For 9 crystals that contain aluminium, the shear modulus and effective electron mass given below were calculated with PBEsol using Quantum ESPRESSO. Mean atomic masses in the table follow from the formulas and are not outputs of the calculations.

\begin{tabular}{lrrr}
\hline
crystal & mean atomic mass (u) & shear modulus (GPa) & electron mass (mₑ) \\
\hline
AlB3N4 (Cm) & 14.43 & 220.48 & 0.47 \\
AlBN2 (Cm) & 16.45 & 165.01 & 0.71 \\
MgZnAl4O8 (F-43m) & 23.26 & 100.35 & 0.36 \\
Al3InO6 (R-3) & 29.18 & 96.66 & 0.38 \\
NbAlO4 (P2/c) & 30.65 & 91.04 & 1.35 \\
AlPS4 (I-4) & 31.03 & 16.34 & 0.73 \\
AlGa2InO6 (R3) & 37.72 & 94.13 & 0.25 \\
Al3In2As3P2 (R3m) & 59.73 & 35.72 & 0.09 \\
AlIn4P5 (I-4m2) & 64.11 & 34.46 & 0.08 \\
\hline
\end{tabular}

- Crystals with a higher mean atomic mass generally have a lower shear modulus.
- Al3In2As3P2 has a higher mean atomic mass than AlPS4 (59.73 u against 31.03 u), yet its shear modulus is higher, at 35.72 GPa against 16.34 GPa.
- AlB3N4 shows the highest shear modulus in the table (220.48 GPa), while AlPS4 shows the lowest shear modulus (16.34 GPa).